## Computed Poisson's ratio, longitudinal speed of sound and density for crystals of three elements

Listed below are 9 crystals of three elements together with their Poisson's ratio, longitudinal speed of sound and density. These values were obtained from PET-OMat-S calculations in UPET.

```
crystal                    Poisson's ratio  longitudinal speed of sound (km/s)  density (g/cm³)
CsBaI3 (cubic perovskite)           0.3545                                 2.1            3.451
Sc3InN (Pm-3m)                      0.1847                                 6.6            4.894
Al5Cu4Ag (C2/m)                     0.2795                                 5.5            5.580
WMoSi4 (Cmmm)                       0.1954                                 7.3            7.964
Ag12Sn3Sb (Fmm2)                    0.3907                                 3.2            9.408
TaNb3N4 (Pmm2)                      0.2266                                 8.0            9.668
Ir3WO8 (Immm)                       0.3351                                 5.9           10.932
NiPt2Ru (P4/mmm)                    0.3196                                 4.8           15.974
CoIr2Ru (Cm)                        0.2878                                 5.0           16.731
```

The Poisson's ratio tends to decrease as the longitudinal speed of sound increases. Crystals whose longitudinal speed of sound is higher mostly show a lower Poisson's ratio. The tendency is not followed by TaNb3N4 and Sc3InN. Here TaNb3N4 has the higher longitudinal speed of sound, 8.0 km/s compared with 6.6 km/s, while its Poisson's ratio of 0.2266 is higher than the value of 0.1847 for Sc3InN.

Another case of this kind is found in Ir3WO8 and CoIr2Ru. The longitudinal speed of sound of Ir3WO8, 5.9 km/s, is higher than that of CoIr2Ru, 5.0 km/s. Nevertheless, the Poisson's ratio of Ir3WO8 (0.3351) is higher than that of CoIr2Ru (0.2878). At 8.0 km/s, the longitudinal speed of sound of TaNb3N4 is the highest in this set. That of CsBaI3, at 2.1 km/s, is the lowest.